### Results for crystals that contain carbon: Young's modulus and Debye temperature

The table lists the Young's modulus and Debye temperature of 11 crystals that contain carbon, as calculated with PBEsol in the unnamed code.

| crystal | structure | Young's modulus (GPa) | elastic Debye temperature (K) |
|---|---|---|---|
| Ti2MoCN2 | I4mm | 410.7 | 766.9 |
| Ta6C2N | P312 | 389.2 | 438.0 |
| Zr3Mo3C2N4 | P-3m1 | 267.5 | 531.7 |
| Ti3Mo3C2O4 | P-3m1 | 359.5 | 681.8 |
| W2C | CdI2 type | 426.2 | 447.8 |
| Si4C | C2/m | 177.7 | 686.4 |
| Ni2BC | C2/m | 216.6 | 555.3 |
| HfV3CN3 | P4mm | 415.9 | 691.7 |
| V2W3C5 | P-6m2 | 549.0 | 659.4 |
| Hf3TaC4 | Pm-3m | 505.8 | 573.2 |
| TaNb2MoC2 | P3m1 | 325.5 | 495.4 |

No clear connection between the Young's modulus and the Debye temperature can be seen among these crystals.